Using UPET 0.3.1 at the PET-OMAD-S level, we have calculated the density and longitudinal speed of sound of 9 crystals of space group Pmc2_1 that contain silicon, and the table below sets them side by side. The mean atomic mass in the table is not a result of the calculations but follows directly from the formula.

| crystal | density (g/cm³) | mean atomic mass (u) | longitudinal speed of sound (km/s) |
|---|---|---|---|
| Hf2SiC | 11.9 | 99 | 5.3 |
| NbPt2Si3 | 10.4 | 95 | 5.4 |
| PdPtSi2 | 10.1 | 89 | 5.0 |
| VPt2Si3 | 10.3 | 88 | 5.5 |
| ZrPtSi2 | 8.8 | 86 | 5.1 |
| Zr2WMoSi4Ge4 | 7.8 | 72 | 5.9 |
| Zr2SiC | 6.5 | 56 | 7.0 |
| TiPdSi2 | 6.0 | 53 | 5.9 |
| SiGeSn2N4 | 6.2 | 49 | 6.1 |

The table suggests that the longitudinal speed of sound generally runs against the mean atomic mass: crystals whose mean atomic mass is higher mostly have a longitudinal speed of sound that is lower. The tendency does not hold for Hf2SiC and PdPtSi2. With a higher mean atomic mass (99 u against 89 u), Hf2SiC still has a higher longitudinal speed of sound (5.3 km/s against 5.0 km/s). Another case of this kind is NbPt2Si3 set beside ZrPtSi2: the mean atomic mass of NbPt2Si3 is higher (95 u versus 86 u), whereas its longitudinal speed of sound is higher, 5.4 km/s against 5.1 km/s for ZrPtSi2. If we separate out the 4 crystals that contain platinum, their mean longitudinal speed of sound comes to 5.2 km/s, compared with 6.0 km/s for the others.